# Crystals that contain aluminium: densities

Here are 12 crystals that contain aluminium, with their densities as calculated with r2SCAN+rVV10 using the unnamed plane-wave code. Unlike the other columns, the mean atomic mass needs no calculation, since the formula alone fixes it.

```
crystal                    density (g/cm³)  mean atomic mass (u)
ScAlH6 (Fm-3m)                        1.36                  9.75
ScAlH6 (P4/mmm)                       2.54                  9.75
AlN (zinc blende)                     3.27                 20.49
TiAl3 (I4/mmm)                        3.43                 32.20
AlAs (zinc blende)                    3.73                 50.95
TiAl (WC type)                        3.79                 37.42
BaAlSiH (P3m1)                        3.83                 48.35
Al2Cu (P4/mmm)                        4.12                 39.17
Ti3Al (Fm-3m)                         4.30                 42.65
LaAlS3 (cubic perovskite)             4.33                 52.41
BaAlGe (P-6m2)                        4.67                 78.98
GaAl3N4 (P4/mmm)                      5.05                 25.84
```

By and large, the higher the mean atomic mass, the higher the density. Not every pair fits. With a mean atomic mass of 50.95 u, AlAs is ahead of GaAl3N4 at 25.84 u, but its density of 3.73 g/cm³ is lower than the 5.05 g/cm³ of GaAl3N4. Heavier atoms would normally mean higher density, but AlAs is less dense than GaAl3N4 because its atoms take up more room, 22.7 Å³ each against 8.5 Å³. The 3 crystals that contain hydrogen have a mean density of 2.58 g/cm³, the others one of 4.08 g/cm³. GaAl3N4 tops the list for density with 5.05 g/cm³, while ScAlH6 (Fm-3m) comes last with 1.36 g/cm³.